Calculated values: band gap and formation energy of crystals of space group P1

For 19 crystals of space group P1, the band gap and formation energy were computed with PBEsol using the unnamed plane-wave code, and the results are given in the table. With PBEsol, calculated band gaps tend to fall below the measured values. Such calculations leave open whether all the crystals listed can be made, and some exist only as theoretical structures.

```json
[
  {"crystal": "Si6GeSn2C3", "band gap (eV)": 0.0, "formation energy (eV/atom)": 0.373},
  {"crystal": "Si6Ge3Sn2C", "band gap (eV)": 0.0, "formation energy (eV/atom)": 0.186},
  {"crystal": "MgZn3In6Cd6", "band gap (eV)": 0.0, "formation energy (eV/atom)": 0.052},
  {"crystal": "FeGe2Te2Se", "band gap (eV)": 0.0, "formation energy (eV/atom)": 0.041},
  {"crystal": "MgHf2CdFe4Re4", "band gap (eV)": 0.0, "formation energy (eV/atom)": -0.045},
  {"crystal": "Al5GaIn2Sb4As4", "band gap (eV)": 0.1, "formation energy (eV/atom)": -0.046},
  {"crystal": "Ge2SnTe2Se", "band gap (eV)": 0.3, "formation energy (eV/atom)": -0.190},
  {"crystal": "Ge2SeS3", "band gap (eV)": 1.9, "formation energy (eV/atom)": -0.315},
  {"crystal": "Al3Ga2In3As2P6", "band gap (eV)": 1.1, "formation energy (eV/atom)": -0.359},
  {"crystal": "MgZnCd6Hg2Se10", "band gap (eV)": 0.3, "formation energy (eV/atom)": -0.563},
  {"crystal": "Al3Co8Si5", "band gap (eV)": 0.0, "formation energy (eV/atom)": -0.650},
  {"crystal": "TaNbS5", "band gap (eV)": 0.3, "formation energy (eV/atom)": -0.759},
  {"crystal": "ZnBe2Cd3S6", "band gap (eV)": 1.9, "formation energy (eV/atom)": -0.786},
  {"crystal": "YAl6GaIn4N12", "band gap (eV)": 1.6, "formation energy (eV/atom)": -0.836},
  {"crystal": "Mg4Al3InP4O20", "band gap (eV)": 4.2, "formation energy (eV/atom)": -2.625},
  {"crystal": "Ta3NbO10", "band gap (eV)": 3.0, "formation energy (eV/atom)": -2.840},
  {"crystal": "LaYSiGeO7", "band gap (eV)": 4.3, "formation energy (eV/atom)": -2.950},
  {"crystal": "Zr3WO8", "band gap (eV)": 0.0, "formation energy (eV/atom)": -3.009},
  {"crystal": "Y2TaNbO8", "band gap (eV)": 2.8, "formation energy (eV/atom)": -3.224}
]
```

At 0.373 eV/atom, Si6GeSn2C3 has the highest formation energy in the table, and Y2TaNbO8, at -3.224 eV/atom, has the lowest. Across the table, the formation energy is usually lower where the band gap is larger. Compared with Zr3WO8, Ge2SeS3 has a larger band gap (1.9 eV versus 0.0 eV) but a higher formation energy (-0.315 eV/atom versus -3.009 eV/atom), contrary to the general pattern. Separating the 5 crystals that contain oxygen from the rest gives mean formation energy values of -2.930 eV/atom and -0.278 eV/atom respectively.